All shear modulus, density, Poisson's ratio and longitudinal speed of sound values in the following table come from SevenNet-l3i5 calculations in SevenNet 0.13.0. The table covers 15 crystals of space group F-43m.

\begin{tabular}{lrrrr}
\hline
crystal & shear modulus (GPa) & density (g/cm³) & Poisson's ratio & longitudinal speed of sound (km/s) \\
\hline
MgIn4CdO8 & 49.34 & 6.17 & 0.34 & 5.70 \\
CsLiWO4 & 11.15 & 4.02 & 0.34 & 3.38 \\
MoTeBr & 15.63 & 6.44 & 0.34 & 3.18 \\
CsRbSnCl6 & 4.40 & 3.08 & 0.30 & 2.23 \\
ZrNi4Pd & 68.67 & 9.16 & 0.34 & 5.50 \\
MgGa4CdO8 & 58.01 & 5.65 & 0.34 & 6.48 \\
MgAl4CdO8 & 74.97 & 4.27 & 0.32 & 8.15 \\
BaSrLiReO6 & 42.60 & 6.41 & 0.29 & 4.77 \\
TaCo4Mo & 94.14 & 11.45 & 0.32 & 5.54 \\
Al6GaBP8 & 47.44 & 2.65 & 0.29 & 7.73 \\
BaSrScTaO6 & 86.59 & 6.48 & 0.26 & 6.39 \\
Mg4SnPbO8 & 50.37 & 5.43 & 0.32 & 5.89 \\
ZnAl4CdO8 & 74.85 & 4.75 & 0.32 & 7.72 \\
ZnIn4CdO8 & 49.79 & 6.52 & 0.34 & 5.59 \\
ZnCdRh4O8 & 29.23 & 6.98 & 0.42 & 5.38 \\
\hline
\end{tabular}

No crystal in the table has a longitudinal speed of sound above that of MgAl4CdO8 (8.15 km/s) or below that of CsRbSnCl6 (2.23 km/s). Crystals with a higher longitudinal speed of sound mostly have a higher shear modulus as well. Not every pair fits. The shear modulus of Al6GaBP8 is lower than that of TaCo4Mo (47.44 GPa against 94.14 GPa), although the longitudinal speed of sound of Al6GaBP8 is higher (7.73 km/s against 5.54 km/s). These results do not show that every crystal here can be made, and a few exist only on paper.